For 14 point defects in crystals that contain molybdenum we calculated the gap between filled and empty levels and maximum shift of a host atom with rev-vdW-DF2, using Quantum ESPRESSO, and collected the results in the table below.

```
crystal     crystal structure                                                                      defect  gap between filled and empty levels (eV)  max. shift of a host atom (Å)
Mo2TeSeS2                P3m1                                   S vacancy (site 4 of 4), cell of 35 atoms                                      0.00                           0.13
WMoSe2S2                 P3m1                                           Cu interstitial, cell of 25 atoms                                      0.00                           0.17
Mo2TeS3                  P3m1                                           Li interstitial, cell of 37 atoms                                      0.00                           1.46
WMo3Se8                 P-6m2                                  Se vacancy (site 1 of 4), cell of 35 atoms                                      0.75                           0.09
WMoTe4                   Pmma                                          Mo-on-W antisite, cell of 24 atoms                                      0.69                           0.00
WMoTe2S2                 P3m1                                           Li interstitial, cell of 25 atoms                                      0.00                           0.09
MoSeS                   P-6m2  Se-on-S antisite, +2% biaxial strain in the (0001) plane, cell of 24 atoms                                      0.50                           0.03
WMo3Te2Se6               P3m1                           Te-on-Se antisite (site 3 of 6), cell of 36 atoms                                      0.60                           0.10
Mo2Te3Se                 P3m1                 Se-on-Mo antisite (next to 3 Se and 3 Te), cell of 24 atoms                                      0.00                           0.25
Mo2TeSe2S                P3m1                           Te-on-Se antisite (site 1 of 2), cell of 24 atoms                                      0.41                           0.05
MoTe2                P6_3/mmc                                                Te vacancy, cell of 23 atoms                                      0.15                           0.11
WMoSe4                  P-6m2                                            H interstitial, cell of 25 atoms                                      0.00                           0.09
Mo2TeSe3                 P3m1                                  Se vacancy (site 1 of 3), cell of 23 atoms                                      0.02                           0.04
MoTeSe                 P6_3mc                                                Mo vacancy, cell of 23 atoms                                      0.00                           0.13
```

As a rule, the maximum shift of a host atom is smaller where the gap between filled and empty levels is larger. This is a tendency, not a strict law. The Te-on-Se antisite in WMo3Te2Se6 and the Se vacancy in Mo2TeSe3 go against this tendency. The Te-on-Se antisite in WMo3Te2Se6 has the larger gap between filled and empty levels of the two (0.60 eV against 0.02 eV), yet its maximum shift of a host atom (0.10 Å) is larger than that of the Se vacancy in Mo2TeSe3 (0.04 Å). The maximum shift of a host atom ranges from 0.00 Å for the Mo-on-W antisite in WMoTe4 to 1.46 Å for the Li interstitial in Mo2TeS3.